Values of density, minimum optical phonon frequency and maximum zone-centre phonon frequency without LO shift for crystals that contain cadmium

The density, minimum optical phonon frequency and maximum zone-centre phonon frequency without LO shift shown here for 8 crystals that contain cadmium come from MACE-MPA-0+D3(BJ) calculations run in MACE. The mean atomic mass is taken from the formula rather than from the calculations.

<table>
<tr><th>crystal</th><th>mean atomic mass (u)</th><th>density (g/cm³)</th><th>min. optical phonon at Γ (cm⁻¹)</th><th>max. phonon at Γ, no LO shift (cm⁻¹)</th></tr>
<tr><td>BeCd2HgS4 (Pmm2)</td><td>70.3</td><td>5.3</td><td>26.7</td><td>505.9</td></tr>
<tr><td>Zn2Be3Cd2Te7 (R3m)</td><td>91.1</td><td>5.6</td><td>17.1</td><td>492.4</td></tr>
<tr><td>Zn3CdSn2O6 (Pmm2)</td><td>53.5</td><td>5.6</td><td>41.8</td><td>600.8</td></tr>
<tr><td>Zn3CdO4 (P-43m)</td><td>46.6</td><td>5.9</td><td>91.9</td><td>501.7</td></tr>
<tr><td>Zn2Ga2CdO6 (R3m)</td><td>43.5</td><td>6.0</td><td>37.2</td><td>599.0</td></tr>
<tr><td>CdHgS2 (Pmn2_1)</td><td>94.3</td><td>6.1</td><td>20.0</td><td>273.6</td></tr>
<tr><td>BeCd2HgSe4 (Pmm2)</td><td>93.8</td><td>6.1</td><td>17.7</td><td>473.7</td></tr>
<tr><td>BeCd2HgTe4 (Pmm2)</td><td>118.1</td><td>6.2</td><td>19.0</td><td>452.5</td></tr>
</table>

The minimum optical phonon frequency and the mean atomic mass mostly move in opposite directions, so a higher minimum optical phonon frequency usually means a lower mean atomic mass. Compare CdHgS2 with Zn2Be3Cd2Te7. Although the minimum optical phonon frequency of CdHgS2 is higher (20.0 cm⁻¹ against 17.1 cm⁻¹), its mean atomic mass is higher, at 94.3 u against 91.1 u. On average, the minimum optical phonon frequency is 57.0 cm⁻¹ for the 3 crystals that contain oxygen and 20.1 cm⁻¹ for the rest. Zn3CdO4 comes out on top for minimum optical phonon frequency with 91.9 cm⁻¹, while Zn2Be3Cd2Te7 sits at the bottom with 17.1 cm⁻¹. Calculations like these don't show whether all of these crystals can actually be made, and some of them exist only on paper.